For 16 crystals that contain magnesium, the band gap and formation energy were calculated with PBE+D3(BJ). The program used was CP2K 2026.2. The table below shows the results. The mean atomic mass follows from the chemical formula alone, so it is not a calculated result.

```
crystal	band gap (eV)	formation energy (eV/atom)	mean atomic mass (u)
MgSn2O3 (Cmme)	0.000	-1.5083	51.6
MgAl2 (Cmcm)	0.000	0.0568	26.1
MgAl2As2 (R-3m)	0.000	-0.3103	45.6
LiMg (WC type)	0.000	-0.0535	15.6
Mg3TeSe2 (P-3m1)	0.221	-1.0792	59.7
Mg2Cd3O5 (I-4m2)	0.443	-1.5635	46.6
Na4MgTe2Cl2 (I4/mmm)	0.686	-1.2630	49.2
Mg4GeBr4 (P-43m)	0.723	-0.8116	54.4
MgZn2Cd2Te5 (R3m)	0.781	-0.5275	101.8
MgZnSn2O4 (P4/nmm)	1.374	-1.4465	48.9
MgZnO2 (P3m1)	1.694	-2.0326	30.4
MgSnO2 (P2_1/m)	1.718	-1.7298	43.8
MgGeN2 (Pna2_1)	2.701	-0.6461	31.2
MgO (Pm-3n)	2.830	-2.4722	20.2
MgO (P6_3/mmc)	3.178	-2.6460	20.2
Mg2ZnCl6 (C2/m)	4.566	-1.7122	36.3
```

When the crystals are compared by band gap, those with a larger band gap mostly have a lower formation energy. MgZn2Cd2Te5 and MgSn2O3 do not follow this tendency. MgZn2Cd2Te5 has the larger band gap (0.781 eV against 0.000 eV), but its formation energy is higher (-0.5275 eV/atom against -1.5083 eV/atom).

When comparing with measurements, expect band gaps from PBE+D3(BJ) to be smaller as a rule.